# Computed band gap, effective hole mass and effective electron mass for sheets that contain arsenic

For 9 sheets that contain arsenic, the band gap, effective hole mass and effective electron mass were calculated with PBEsol using GPAW 26.7.0, and the results are collected below.

```
crystal,band gap (eV),hole mass (mₑ),electron mass (mₑ)
AsCl3,2.96,2.72,0.6
BiAs3Te3Se3,0.54,0.39,0.1
As2Se2S,1.51,0.38,0.8
BiSbAs2Te3Se3,0.62,0.36,0.1
Ta2BiAsS4O4,2.20,0.34,0.5
SbAs3Te3Se3,0.63,0.30,0.1
Sb2As2Te2SeS3,0.66,0.26,0.2
Sb2AsPS8,0.74,0.23,0.4
AgBiAs2Se6,0.69,0.22,0.1
```

Values of band gap range from 0.54 eV for BiAs3Te3Se3 to 2.96 eV for AsCl3. The effective electron mass is usually larger where the band gap is larger. Exceptions exist. One is AsCl3, whose band gap of 2.96 eV is larger than the 1.51 eV of As2Se2S, while its effective electron mass of 0.6 mₑ is smaller than the 0.8 mₑ of As2Se2S.